## Table of Poisson's ratio, maximum zone-centre phonon frequency without LO shift, mean nearest-neighbour distance and minimum optical phonon frequency for crystals of space group C2/m

For 13 crystals of space group C2/m, the Poisson's ratio, maximum zone-centre phonon frequency without LO shift, mean nearest-neighbour distance and minimum optical phonon frequency were calculated with MEAM in LAMMPS and collected in the table below.

| crystal | Poisson's ratio | max. phonon at Γ, no LO shift (cm⁻¹) | mean nearest-neighbour distance (Å) | min. optical phonon at Γ (cm⁻¹) |
|---|---|---|---|---|
| Ni3Pd | 0.32 | 283 | 2.519 | 132.1 |
| CoNi2 | 0.31 | 305 | 2.490 | 143.3 |
| Ni2Cu3 | 0.32 | 258 | 2.518 | 178.3 |
| Fe5Ni | 0.32 | 274 | 2.462 | 99.7 |
| Ni3Pd2 | 0.35 | 243 | 2.566 | 123.1 |
| Cu5Pt | 0.36 | 209 | 2.564 | 91.3 |
| Co7Cu | 0.31 | 259 | 2.493 | 133.1 |
| Co2Cu | 0.32 | 253 | 2.501 | 129.8 |
| CoCu4 | 0.34 | 240 | 2.538 | 132.7 |
| Ni5Pd2 | 0.33 | 259 | 2.568 | 127.2 |
| NiCu6 | 0.33 | 247 | 2.531 | 106.9 |
| Cu2Pd5 | 0.39 | 210 | 2.570 | 87.6 |
| FeNi4 | 0.31 | 294 | 2.486 | 148.6 |

No crystal in the table exceeded Ni2Cu3 in minimum optical phonon frequency, which came to 178.3 cm⁻¹, and none fell below Cu2Pd5, at 87.6 cm⁻¹. Crystals with a higher minimum optical phonon frequency tended to have a lower Poisson's ratio. An exception was CoCu4: its minimum optical phonon frequency of 132.7 cm⁻¹ was higher than the 99.7 cm⁻¹ of Fe5Ni, yet its Poisson's ratio, 0.34, was higher than that of Fe5Ni, 0.32.